### Crystals of three elements, calculated maximum atomic spin moments

Values of maximum atomic spin moments for 8 crystals of three elements are given below. They were calculated with VASP 6.6.1 at the optB86b-vdW level. Relaxation of the structures was done earlier with r2SCAN, not with the method used here. The atomic mass column is taken from the formula. It was not calculated.

```
crystal  structure  max. spin moment of an atom (μB)  mean atomic mass (u)
TaCrN2        P3m1                             1.724                  65.2
LaNiPd4       Cmmm                             0.364                 103.9
BaNi3O4       Cmmm                             0.953                  47.2
Sr2VO4      I4/mmm                             0.751                  41.5
Na2MnO3       C2/m                             2.742                  24.8
SrRuO3      I4/mcm                             1.169                  47.3
Ir3WO8        Immm                             0.000                  74.0
MnSO4         Cmcm                             4.532                  25.2
```

In most cases, the crystal with the larger maximum atomic spin moment has the lower mean atomic mass. The tendency does not hold for TaCrN2 and Sr2VO4. Here TaCrN2 has the larger maximum atomic spin moment, 1.724 μB against 0.751 μB, but a higher mean atomic mass, 65.2 u against 41.5 u. MnSO4 and Ir3WO8 mark the two ends of the maximum atomic spin moment range. The value is 4.532 μB for MnSO4 and 0.000 μB for Ir3WO8.